Calculations with PBE in Quantum ESPRESSO gave the formation energy and mean nearest-neighbour distance of 12 crystals that contain nitrogen, which are listed in the table. Mean atomic masses were taken from the chemical formulas, not from the calculations.

```
crystal     structure  mean atomic mass (u)  formation energy (eV/atom)  mean nearest-neighbour distance (Å)
Sc2AlInN4        C2/m                  36.0                       -1.08                                 2.18
Sc3InN4          Cmmm                  38.2                       -1.34                                 2.25
Zr2HfTiN4       P-6m2                  58.1                       -1.65                                 2.24
MoN            I4/mmm                  55.0                       -0.18                                 2.08
MgTiAlInN4       P3m1                  33.8                       -0.70                                 2.02
SiGe5N8         F-43m                  35.9                       -0.05                                 1.90
YSc2InN4        I-4m2                  43.7                       -1.26                                 2.26
HfTi3TaN5         R3m                  57.3                       -1.56                                 2.16
Sn3N4          P6_3/m                  58.9                        0.33                                 2.05
HfGe5N8         F-43m                  46.7                       -0.12                                 1.99
WMo3N4          P-3m1                  66.0                       -0.35                                 2.17
ZnSiN2          P-6m2                  30.4                        0.08                                 1.93
```

- Of all entries, Sn3N4 gave the highest formation energy (0.33 eV/atom) and Zr2HfTiN4 the lowest (-1.65 eV/atom).
- In general, the mean nearest-neighbour distance was smaller where the formation energy was higher.
- Sc2AlInN4 (formation energy -1.08 eV/atom, mean nearest-neighbour distance 2.18 Å) and HfTi3TaN5 (formation energy -1.56 eV/atom, mean nearest-neighbour distance 2.16 Å) did not fit: the crystal with the higher formation energy had the larger mean nearest-neighbour distance.
- Averaged over the 3 crystals that contain titanium, the formation energy was -1.30 eV/atom, against -0.44 eV/atom for the rest.